Crystals of space group P-1: band gaps

We calculated the band gaps of 8 crystals of space group P-1 with r2SCAN, using GPAW. The table shows the results. The calculations used crystal structures that had been relaxed beforehand with PBEsol. The mean atomic mass was not calculated with the method above. It follows from the chemical formula.

```
crystal    band gap (eV)  mean atomic mass (u)
SiGe2SnO8            2.5                    35
Na2SnSe3             1.5                    67
KLi3GeO4             4.3                    22
K2AgAuO4             0.6                    56
RhSb2Se8             0.0                    89
Ta2NbWO8             0.0                    64
Rh2SbSe8             0.0                    87
ZnAl3In              0.0                    52
```

Taking the 4 crystals that contain oxygen separately, their mean band gap is 1.8 eV, compared with 0.4 eV for the remaining crystals. Crystals with a larger band gap mostly have a lower mean atomic mass. Na2SnSe3 and ZnAl3In break the pattern. The band gap is 1.5 eV for Na2SnSe3 and 0.0 eV for ZnAl3In, yet the mean atomic mass of Na2SnSe3, 67 u, is higher than the 52 u of ZnAl3In.